Here are 9 crystals that contain zirconium with their band gaps. None of these numbers were measured. They come from PBEsol calculations run in CP2K 2026.2. A separate method, r2SCAN, was used earlier to relax the crystal structures. The mean atomic mass is not a calculated result. It follows directly from each formula.

```
crystal     structure  mean atomic mass (u)  band gap (eV)
ZrCo6Ge6       P6/mmm                  67.7          0.000
Zr4HfC2N3      I4/mmm                  60.9          0.000
ZrVN2            P3m1                  42.5          0.000
ZrGe2O6          Immm                  36.9          0.728
ZrHfGe2O8        Amm2                  45.2          0.960
Zr2N2O             Cc                  45.3          1.958
BaZrAl2O6       I-42m                  37.9          2.975
ZrHf6SnO16       Amm2                  64.0          4.037
BaSrZrSnO6      F-43m                  53.1          4.127
```

6 crystals in the table contain oxygen. Their mean band gap is 2.464 eV. For the rest, it is 0.000 eV. The band gap and the mean atomic mass show no clear link in this table.